## Point defects in crystals that contain germanium: distance to the site's neighbours, change in volume per atom, density of states near the Fermi level and substitution energy

We now look at 7 point defects in crystals that contain germanium. Their distance to the site's neighbours, change in volume per atom, density of states near the Fermi level and substitution energy, as given below, come from LDA calculations carried out in CP2K.

| crystal | crystal structure | defect | mean distance to neighbours (Å) | change in volume (%) | DOS within 0.4 eV of the Fermi level (states/eV per atom) | substitution energy (eV) |
|---|---|---|---|---|---|---|
| Ge | diamond | Ga-doped, cell of 32 atoms | 2.400 | 0.1 | 0.1 | 0.139 |
| Ge2Sn3 | R-3m | As-doped, cell of 30 atoms | 2.640 | 0.6 | 0.2 | 0.243 |
| Si2Ge5Sn | P3m1 | P-doped, cell of 32 atoms | 2.402 | -0.3 | 0.1 | 0.268 |
| GeSn | Imm2 | P-doped, cell of 30 atoms | 2.522 | -0.2 | 0.1 | 0.337 |
| Ge4Sn | R3m | Sb-doped, cell of 30 atoms | 2.613 | 0.8 | 0.1 | 0.640 |
| Ge2Sn | P3m1 | B-doped, cell of 24 atoms | 2.176 | -3.9 | 0.1 | 1.420 |
| Si2GeSn | P3m1 | C-doped, cell of 32 atoms | 2.159 | -3.5 | 0.1 | 1.643 |

The distance to the site's neighbours ranges from 2.159 Å for C-doped Si2GeSn up to 2.640 Å for As-doped Ge2Sn3. Crystals with a larger distance to the site's neighbours mostly have a larger change in volume per atom as well, although this is a tendency rather than a strict rule. Compare As-doped Ge2Sn3 with Sb-doped Ge4Sn. Although the distance to the site's neighbours of As-doped Ge2Sn3 (2.640 Å) is larger than that of Sb-doped Ge4Sn (2.613 Å), the change in volume per atom of As-doped Ge2Sn3 (0.6 %) is smaller than that of Sb-doped Ge4Sn (0.8 %). We treat the defects as neutral, and we take the pure elements as the reservoir for atoms that are added or removed.